Calculated density of states near the Fermi level and maximum atomic spin moment of 9 crystals of four elements are given below. Method: r2SCAN+rVV10. Program: unnamed code.

\begin{tabular}{lrr}
\hline
crystal & DOS within 0.2 eV of the Fermi level (states/eV per atom) & max. spin moment of an atom (μB) \\
\hline
TiSi3SnC3 (P3m1) & 0.2 & 0.1 \\
Ti2VSe2S4 (P3m1) & 0.2 & 1.2 \\
Ti2CrSe2S4 (P3m1) & 0.3 & 2.5 \\
Lu2ZrCoO6 (Fm-3m) & 0.4 & 2.6 \\
Mn3Zn2Cr3C2 (P-4m2) & 0.5 & 3.0 \\
Mn3Zn2Cr3C2 (P4mm) & 0.3 & 3.0 \\
SrLuFe2O5 (P4/mmm) & 0.2 & 3.6 \\
Mn2Fe2Ni5Pt (P4mm) & 0.7 & 3.7 \\
MnFe3Pd2Pt2 (Pmmm) & 0.6 & 3.8 \\
\hline
\end{tabular}

Crystals with a larger maximum atomic spin moment mostly have a higher density of states near the Fermi level as well. The tendency does not hold for SrLuFe2O5 and Lu2ZrCoO6. Although the maximum atomic spin moment of SrLuFe2O5 (3.6 μB) is larger than that of Lu2ZrCoO6 (2.6 μB), its density of states near the Fermi level (0.2 states/eV per atom) is lower than that of Lu2ZrCoO6 (0.4 states/eV per atom). Crystals that contain manganese (4 of them) average 0.5 states/eV per atom in density of states near the Fermi level. The remaining crystals average 0.3 states/eV per atom.